Here are the calculated band gaps of 15 crystals that contain oxygen. Method: SCAN, run in VASP. Geometries were taken from an earlier relaxation with PBE. The mean atomic mass was not computed. It is taken from each formula.

```
crystal     structure  band gap (eV)  mean atomic mass (u)
VAlO4           I-4m2          0.746                  23.7
NaMn2HO5           Cm          0.000                  23.8
TiVO4           I-4m2          0.000                  27.1
Li2CoRhO4        C2/m          1.732                  30.0
MoSnH2O6          R-3          1.936                  31.3
TaNbAl2O8          Cm          4.126                  38.0
SrCaSn2O6      P4/mmm          1.802                  46.1
NaLiTa2O6          R3          3.730                  48.8
Ti2BiSbO6          Cm          0.000                  52.2
BaTi2PbO6      P4/mmm          1.967                  53.6
TaSbO5           Cmcm          1.194                  54.7
YTaO4            P2/c          4.464                  55.6
KSn2BiO6         Amm2          1.504                  58.1
TiSnPb2O6        I4/m          2.588                  67.7
In6IrGe2O8      Fm-3m          0.000                  67.9
```

The band gap of MoSnH2O6 is 1.936 eV, close to the 1.967 eV of BaTi2PbO6. Yet the mean atomic mass is 31.3 u for MoSnH2O6 and 53.6 u for BaTi2PbO6. We see no clear link between the band gap and the mean atomic mass here. For the 4 crystals that contain tantalum, the band gap averages 3.379 eV. The remaining crystals average 1.116 eV.